We consider 11 crystals of space group R-3 that contain oxygen. Their formation energy, mean nearest-neighbour distance and degree of spin polarisation near the Fermi level, given in the table, are results of PBE calculations carried out in VASP.

```
crystal    formation energy (eV/atom)  mean nearest-neighbour distance (Å)  degree of spin polarisation (%)
Ba2LaIrO6                       -2.32                                2.190                            90.54
LaIrPb2O6                       -1.55                                2.145                            22.20
Sr2LaIrO6                       -2.30                                2.144                            91.53
La2ZnMoO6                       -2.54                                2.110                           100.00
La2MgMoO6                       -2.85                                2.109                           100.00
La2MnCoO6                       -2.48                                2.039                            96.02
La2AlNiO6                       -2.70                                2.029                            99.99
MgRuO3                          -1.62                                2.022                            94.24
MgOsO3                          -1.51                                1.998                            64.15
Li2IrMoO6                       -1.64                                1.947                            65.72
TlCuC2O6                        -1.04                                1.503                            62.04
```

Of the crystals in the table, TlCuC2O6 has the highest formation energy, at -1.04 eV/atom, and La2MgMoO6 the lowest, at -2.85 eV/atom. A general tendency may be observed here: the higher the degree of spin polarisation near the Fermi level, the lower, as a rule, the formation energy.

One exception is MgRuO3. Its degree of spin polarisation near the Fermi level of 94.24 % exceeds the 90.54 % of Ba2LaIrO6, while its formation energy, at -1.62 eV/atom, is higher than that of Ba2LaIrO6, at -2.32 eV/atom. If we separate the 7 crystals that contain lanthanum from the rest, we find a mean formation energy of -2.39 eV/atom for them and of -1.45 eV/atom for the others. Although the degree of spin polarisation near the Fermi level of La2MnCoO6, 96.02 %, is close to that of MgRuO3, 94.24 %, their formation energies differ clearly: -2.48 eV/atom against -1.62 eV/atom.

Whether each of these crystals can be made is not settled by calculations of this kind. Some of them exist only on paper.